# Antimony-doped crystals and their calculated change in volume per atom, substitution energy and distance to the site's neighbours

The table below lists the change in volume per atom, substitution energy and distance to the site's neighbours of 12 antimony-doped crystals, all of which were calculated with PBEsol in the unnamed plane-wave code.

```
crystal	crystal structure	defect	change in volume (%)	substitution energy (eV)	mean distance to neighbours (Å)
Pd	fcc	Sb-doped, cell of 27 atoms	1.12	-2.066	2.7563
Ge2Sn3	Cm	Sb-doped, cell of 30 atoms	0.14	0.057	3.1277
Fe	bcc	Sb-doped, cell of 32 atoms	2.74	0.420	2.5253
FeCo	CsCl type	Sb-doped, cell of 32 atoms	2.01	0.597	2.5158
SnPb4TeSe4	Cm	Sb-doped, cell of 30 atoms	-0.67	1.205	2.9186
Ni3Si	Cu3Au type	Sb-doped, cell of 32 atoms	2.53	1.666	2.5397
LiInSe2	I4_1/amd	Sb-doped, cell of 32 atoms	1.22	2.015	2.9443
ZnSiP2	I-42d	Sb-doped, cell of 32 atoms	2.48	2.171	2.5457
TaSi4C5	P3m1	Sb-doped, cell of 40 atoms	0.59	2.991	2.1503
NbN	WC type	Sb-doped, cell of 36 atoms	1.31	5.301	2.3740
MgSiO3	R-3	Sb-doped, cell of 40 atoms	4.40	6.686	2.0860
ZrN	rock salt	Sb-doped, cell of 32 atoms	1.39	6.813	2.3047
```

The highest substitution energy in the table belongs to Sb-doped ZrN (6.813 eV), and the lowest to Sb-doped Pd (-2.066 eV). There is a general tendency for the distance to the site's neighbours to be smaller where the substitution energy is higher, even if not every crystal follows it.

Against this trend, Sb-doped LiInSe2 combines a higher substitution energy than Sb-doped Fe (2.015 eV versus 0.420 eV) with a distance to the site's neighbours that is larger (2.9443 Å versus 2.5253 Å). Likewise, Sb-doped ZnSiP2 does not follow the pattern when set beside Sb-doped FeCo. Its substitution energy is higher (2.171 eV compared with 0.597 eV), while its distance to the site's neighbours is larger (2.5457 Å compared with 2.5158 Å).

All defects considered here are neutral, with energies given for atoms exchanged with the pure elements.